# Calculated elastic constant C12 and maximum zone-centre phonon frequency without LO shift of crystals of three elements

This table gathers calculated values of the elastic constant C12 and maximum zone-centre phonon frequency without LO shift for 10 crystals of three elements. All of them come from r2SCAN+rVV10 calculations run in VASP.

\begin{tabular}{lrrr}
\hline
crystal & structure & C12 (GPa) & max. phonon at Γ, no LO shift (cm⁻¹) \\
\hline
NiH2O2 & P-3m1 & 80.7 & 3752 \\
MoTeSe & R3m & 38.7 & 321 \\
TiSiC2 & P-4m2 & 64.5 & 778 \\
ZrGeO4 & I-4m2 & 114.1 & 742 \\
Al3As2P & I-4m2 & 32.3 & 437 \\
InAlSb2 & P-4m2 & 23.0 & 315 \\
HfSiC2 & P-4m2 & 63.3 & 775 \\
SiGeSn2 & P-4m2 & 22.4 & 347 \\
B2PN & P-6m2 & 229.1 & 1366 \\
HfTiS4 & P-3m1 & 31.3 & 366 \\
\hline
\end{tabular}

As a broad tendency, the crystals with a higher maximum zone-centre phonon frequency without LO shift are also the ones with a higher elastic constant C12, though not in every case. The tendency does not hold for TiSiC2 and ZrGeO4. Here the crystal with the higher maximum zone-centre phonon frequency without LO shift is TiSiC2 (778 cm⁻¹ against 742 cm⁻¹), but the elastic constant C12 of TiSiC2 (64.5 GPa) is lower than that of ZrGeO4 (114.1 GPa). The tendency is broken by HfTiS4 and MoTeSe as well, since HfTiS4 has the higher maximum zone-centre phonon frequency without LO shift (366 cm⁻¹ against 321 cm⁻¹) while its elastic constant C12, 31.3 GPa, is lower than the 38.7 GPa of MoTeSe. Among all entries, B2PN shows the highest elastic constant C12 and SiGeSn2 the lowest elastic constant C12, with values of 229.1 GPa and 22.4 GPa respectively.